### Minimum direct gap and effective hole mass for a set of crystals that contain aluminium

Shown below are 8 crystals that contain aluminium with their minimum direct gap and effective hole mass. All values were calculated with revPBE+D3(BJ) using CP2K. The crystal structures had been relaxed with PBE before these calculations.

```
crystal     structure  minimum direct gap (eV)  hole mass (mₑ)
AlGa2BAs4          Pm                     0.61             0.1
AlGaIn3P5          Cm                     1.04             0.2
Al2GaIn2P5        R3m                     1.02             0.2
Al5As2P3          R3m                     2.25             0.3
AlGa5N6            Cm                     2.11             0.5
AlCuS2          I-42d                     1.58             0.7
Al4C3            R-3m                     2.22             0.8
Al2GaN3        P6_3mc                     3.05             0.8
```

A similar minimum direct gap does not guarantee a similar effective hole mass. Al5As2P3 (2.25 eV) and Al4C3 (2.22 eV) are close in minimum direct gap, yet their effective hole mass is 0.3 mₑ and 0.8 mₑ. On the whole, the minimum direct gap and the effective hole mass rise together: where the minimum direct gap is larger, the effective hole mass is mostly larger too. The trend does not hold everywhere. Compared with AlCuS2, Al5As2P3 has a larger minimum direct gap (2.25 eV against 1.58 eV), but its effective hole mass is smaller (0.3 mₑ against 0.7 mₑ).